**Crystals that contain oxygen: maximum zone-centre phonon frequency without LO shift, minimum optical phonon frequency and mean nearest-neighbour distance**

The table lists 7 crystals that contain oxygen with their maximum zone-centre phonon frequency without LO shift, minimum optical phonon frequency and mean nearest-neighbour distance. Every value comes from my SevenNet-l3i5 calculations in SevenNet 0.13.0.

| crystal | max. phonon at Γ, no LO shift (cm⁻¹) | min. optical phonon at Γ (cm⁻¹) | mean nearest-neighbour distance (Å) |
|---|---|---|---|
| SnSiO4 (R-3m) | 1157.79 | −116 | 1.6950 |
| NiRh2O4 (spinel) | 602.91 | 98 | 2.0337 |
| Sr2ScTaO6 (Pmm2) | 768.66 | −60 | 2.1317 |
| HfNbPb2O6 (P4/mmm) | 623.24 | −83 | 2.2308 |
| AlInO3 (Cm) | 755.06 | 51 | 1.9062 |
| HfNbRu2O8 (P2/m) | 746.16 | 10 | 2.0162 |
| Ba3Ti2TaO9 (P4/mmm) | 586.59 | 61 | 2.1711 |

As far as I can see, maximum zone-centre phonon frequency without LO shift tends to drop as minimum optical phonon frequency rises in this set. AlInO3 and HfNbPb2O6 don't fit the trend. Although AlInO3 has the higher minimum optical phonon frequency (51 cm⁻¹ versus −83 cm⁻¹), its maximum zone-centre phonon frequency without LO shift is higher: 755.06 cm⁻¹ against 623.24 cm⁻¹. Of all the crystals here, NiRh2O4 has the highest minimum optical phonon frequency, 98 cm⁻¹, and SnSiO4 the lowest minimum optical phonon frequency, −116 cm⁻¹.

The negative numbers among the phonon frequencies are imaginary frequencies, following the usual convention. Where they appear, the structure isn't stable in this form. Whether all these crystals can be made is not something these calculations reveal, and some of them exist only on paper.